Results for point defects in crystals that contain silicon: change in volume per atom, maximum gap near the Fermi level and distance to the site's neighbours

Calculations with r2SCAN in VASP 6.6.1 have given us the change in volume per atom, maximum gap near the Fermi level and distance to the site's neighbours of 14 point defects in crystals that contain silicon, which are set out in the table below.

| crystal | crystal structure | defect | change in volume (%) | max. gap near the Fermi level (eV) | mean distance to neighbours (Å) |
|---|---|---|---|---|---|
| Si13Ge | Cm | 7.69% P | -1.797 | 0.540 | 2.319 |
| SiC | wurtzite | 25% N | -1.785 | 2.333 | 1.891 |
| Si | Cmcm | Be-doped, cell of 36 atoms | -1.433 | 0.305 | 2.236 |
| Mg8SiGe3 | Pm-3m | P-doped, cell of 24 atoms | -1.328 | 0.279 | 2.771 |
| Si3Ge2 | Cm | P-doped, cell of 30 atoms | -0.608 | 0.661 | 2.368 |
| SiGe3 | C2/m | 4.17% Al | 0.210 | 0.463 | 2.445 |
| SiO2 | C2/c | Ge-doped, cell of 36 atoms | 0.440 | 6.011 | 1.731 |
| ZnCu2SiSe4 | I-4 | Au-doped, cell of 32 atoms | 0.770 | 0.950 | 2.553 |
| Si5Ge7 | R3 | As-doped, cell of 24 atoms | 1.068 | 0.366 | 2.478 |
| Si2Ge | Pm | Sb-doped, cell of 24 atoms | 2.111 | 0.562 | 2.588 |
| Si3SnO8 | Cmmm | Ge-doped, cell of 24 atoms | 2.291 | 3.792 | 1.887 |
| HfSiC2 | R3m | La-doped, cell of 28 atoms | 2.930 | 0.799 | 2.383 |
| KAlSiO4 | P31c | In-doped, cell of 42 atoms | 4.540 | 4.592 | 2.007 |
| SiGe3O8 | C2 | 16.7% Bi | 8.648 | 2.949 | 2.112 |

The largest distance to the site's neighbours in the table belongs to P-doped Mg8SiGe3 (2.771 Å), and the smallest to Ge-doped SiO2 (1.731 Å). In most cases, the crystals whose distance to the site's neighbours is larger are those whose maximum gap near the Fermi level is smaller. The comparison between Au-doped ZnCu2SiSe4 and Be-doped Si runs the other way. Although the distance to the site's neighbours of Au-doped ZnCu2SiSe4 is larger, at 2.553 Å against 2.236 Å, its maximum gap near the Fermi level is larger, at 0.950 eV against 0.305 eV. The 4 crystals that contain oxygen have a mean distance to the site's neighbours of 1.934 Å, against 2.403 Å for the remaining ones.